**Computed density, mean nearest-neighbour distance, minimum direct gap and formation energy of crystals that contain selenium**

This table gives calculated values of the density, mean nearest-neighbour distance, minimum direct gap and formation energy for 18 crystals that contain selenium. All values come from r2SCAN calculations run in VASP.

```
crystal              density (g/cm³)  mean nearest-neighbour distance (Å)  minimum direct gap (eV)  formation energy (eV/atom)
K3NaSe2O6 (P-3)                  3.2                                2.035                    5.101                     -1.6168
Mg2Zn2Se3S (Pm)                  3.9                                2.427                    2.414                     -1.1900
Al2TeSe2 (P1)                    4.1                                2.413                    2.645                     -0.8420
ZrSeS (C2)                       4.4                                2.612                    0.430                     -1.6863
Mg3Zn5Se8 (Pm)                   4.5                                2.476                    2.324                     -1.0680
Zn8Se3S5 (P3m1)                  4.6                                2.357                    2.028                     -0.9189
Be2TeSe (I-42d)                  4.7                                2.305                    2.625                     -0.6754
Cd5SeS4 (R3m)                    4.9                                2.556                    1.177                     -0.7821
MgZnCd3Te4Se (C222)              5.2                                2.699                    1.445                     -0.6881
In2SeS (Pmn2_1)                  5.4                                2.568                    1.911                     -0.6664
ZrZnCu2Se4 (I-42m)               5.4                                2.447                    1.003                     -0.7708
LaNbSe4 (C2/c)                   5.6                                2.596                    0.414                     -1.3914
Mg2Hg2Te3Se (Fmm2)               5.8                                2.698                    0.944                     -0.6650
Mg2Cd3Hg3Se8 (P222)              5.9                                2.610                    0.829                     -0.7310
Ge2PbTe2Se (Cm)                  6.5                                2.757                    0.798                     -0.2293
Hf2Pt2SeS7 (Cm)                  6.8                                2.438                    1.108                     -1.0283
Hg3Pb2Te4Se (Imm2)               7.2                                2.825                    0.915                     -0.2462
Pb4TeSe2S (P4/mmm)               7.9                                3.032                    0.393                     -0.6062
```

In most cases, the crystals whose formation energy is higher are also those whose density is higher. One exception is Be2TeSe, whose formation energy of -0.6754 eV/atom is higher than the -1.0283 eV/atom of Hf2Pt2SeS7, whilst its density, 4.7 g/cm³, is lower than 6.8 g/cm³. If you split the table into the 3 crystals that contain lead and the rest, the mean formation energy is -0.3606 eV/atom for the first group and -0.9814 eV/atom for the second. With -0.2293 eV/atom, the formation energy of Ge2PbTe2Se is the highest in this table. The formation energy of ZrSeS, -1.6863 eV/atom, is the lowest.